The table holds Grüneisen parameter, longitudinal speed of sound, basal-plane thermal expansion coefficient at 300 K and lattice parameter c for 9 crystals with the hcp structure. The values come from PET-OMAD-S calculations run in UPET.

| crystal | Grüneisen parameter at 300 K | longitudinal speed of sound (km/s) | basal-plane thermal expansion coefficient at 300 K (×10⁻⁶/K) | c (Å) |
|---|---|---|---|---|
| Ag | 1.8 | 4.0 | 42.17 | 4.72 |
| Na | 1.1 | 3.3 | 50.42 | 6.06 |
| Ir | 3.1 | 5.1 | 8.60 | 4.42 |
| Sr | 1.0 | 2.7 | 24.29 | 6.85 |
| Lu | 0.9 | 2.8 | 8.38 | 5.45 |
| Ru | 2.0 | 6.8 | 3.93 | 4.24 |
| Be | 1.4 | 12.5 | 13.84 | 3.55 |
| Tc | 2.5 | 6.0 | 8.95 | 4.36 |
| Pb | 3.0 | 2.1 | 36.06 | 5.74 |

Of all entries, Be has the highest longitudinal speed of sound, at 12.5 km/s, and Pb the lowest, at 2.1 km/s. The tendency is clear but not strict: a higher longitudinal speed of sound usually means a smaller lattice parameter c. The tendency fails for Na and Lu. Although Na has the higher longitudinal speed of sound (3.3 km/s against 2.8 km/s), its lattice parameter c is larger (6.06 Å against 5.45 Å).